The table lists the change in volume per atom and maximum atomic spin moment of 10 point defects in crystals that contain cobalt. All values were calculated with r2SCAN in the unnamed plane-wave code.

```
crystal,crystal structure,defect,change in volume (%),max. spin moment of an atom (μB)
Fe6Co6NiPt,P4mm,8.33% Ru,1.25,3.1
FeCo,CsCl type,3.7% Sc,1.12,3.1
GaFeCo2,Heusler,"Ir-doped, cell of 32 atoms",1.60,3.0
CoSi2,fluorite,"Fe-doped, cell of 48 atoms",0.23,2.7
ZrCoF6,Fm-3m,"Ta-doped, cell of 32 atoms",0.73,2.5
Sc5Co4Ni,P4/mmm,"Fe-doped, cell of 40 atoms",0.40,2.2
Co5Ni4,I4/mmm,"Au-doped, cell of 27 atoms",2.57,2.0
Co,fcc,3.7% Hf,3.08,2.0
TaCo2,cubic Laves,"Rh-doped, cell of 24 atoms",1.47,1.6
CoSi,P2_13,25% Be,-2.39,0.6
```

The largest change in volume per atom in the table is that of Co with 3.7% Hf, 3.08 %. The smallest is that of CoSi with 25% Be, -2.39 %. Across the table, the change in volume per atom does not predict the maximum atomic spin moment in any clear way.